Table of density and mean nearest-neighbour distance for crystals that contain palladium

Listed are 11 crystals that contain palladium with their density and mean nearest-neighbour distance, as calculated in LAMMPS 22 Jul 2025 with EAM. The mean atomic mass was not calculated but followed from the formula.

```
crystal   structure  density (g/cm³)  mean atomic mass (u)  mean nearest-neighbour distance (Å)
NiPd       I4_1/amd             10.4                 82.56                               2.6377
Co3Pd2       I4/mmm             10.2                 77.93                               2.5390
NiPd3      P6_3/mmc             11.1                 94.49                               2.6744
AuPd         P4/nmm             15.9                151.69                               2.7897
ZrCu4Pd3      Im-3m              9.7                 83.08                               2.6461
Fe5Pd         P-3m1              8.6                 64.27                               2.5630
PdPt           R-3m             17.0                150.75                               2.7390
CoPdPt         Imm2             14.7                120.14                               2.6374
TaPd      CsCl type             13.7                143.69                               2.8254
AuPd3         Fm-3m             13.7                129.06                               2.7265
AuPdPt2        Pmm2             18.6                173.39                               2.7571
```

A tendency showed between mean atomic mass and density: the two mostly rose together. The comparison of TaPd with CoPdPt ran the other way. With 143.69 u against 120.14 u, TaPd had the higher mean atomic mass, yet its density of 13.7 g/cm³ was lower than the 14.7 g/cm³ of CoPdPt.

Volume per atom explains why TaPd was less dense than CoPdPt even with heavier atoms. Each atom of TaPd occupied 17.4 Å³, each atom of CoPdPt only 13.5 Å³, and density is the mean atomic mass divided by the volume per atom. The density ranged from 8.6 g/cm³ for Fe5Pd to 18.6 g/cm³ for AuPdPt2. The 3 crystals that contain platinum had a mean density of 16.8 g/cm³, the others one of 11.7 g/cm³.